For 8 crystals that contain bismuth, we calculated the formation energy and volume per atom with PBEsol in VASP 6.6.1, and the results are collected below. The mean atomic mass was worked out from the formula of each crystal, not from the calculations.

| crystal | formation energy (eV/atom) | mean atomic mass (u) | volume per atom (Å³) |
|---|---|---|---|
| KNa2BiF6 (Fm-3m) | -2.39 | 41 | 20.7 |
| MgBi2O5 (Cmcm) | -1.44 | 65 | 15.5 |
| SmInRh2Bi (I4mm) | -0.39 | 136 | 22.3 |
| Ag3BiSe4 (C2/m) | -0.13 | 106 | 22.2 |
| Cu3BiSe4 (C2/m) | -0.13 | 89 | 19.8 |
| AlIn3BiAs3 (R3m) | -0.11 | 101 | 29.1 |
| Au3BiSe4 (C2/m) | -0.09 | 139 | 22.5 |
| GaBiTe3 (C2/m) | -0.01 | 132 | 29.6 |

- Of all the entries, GaBiTe3 comes out with the highest formation energy (-0.01 eV/atom) and KNa2BiF6 with the lowest formation energy (-2.39 eV/atom).
- A larger volume per atom tends to go with a higher formation energy, although not in every case.
- This does not hold for SmInRh2Bi and Cu3BiSe4. The volume per atom of SmInRh2Bi is larger (22.3 Å³ against 19.8 Å³), but its formation energy of -0.39 eV/atom is lower than the -0.13 eV/atom of Cu3BiSe4.
- Averaged over the 3 entries that contain selenium, the formation energy comes to -0.12 eV/atom, against -0.87 eV/atom for the remaining crystals.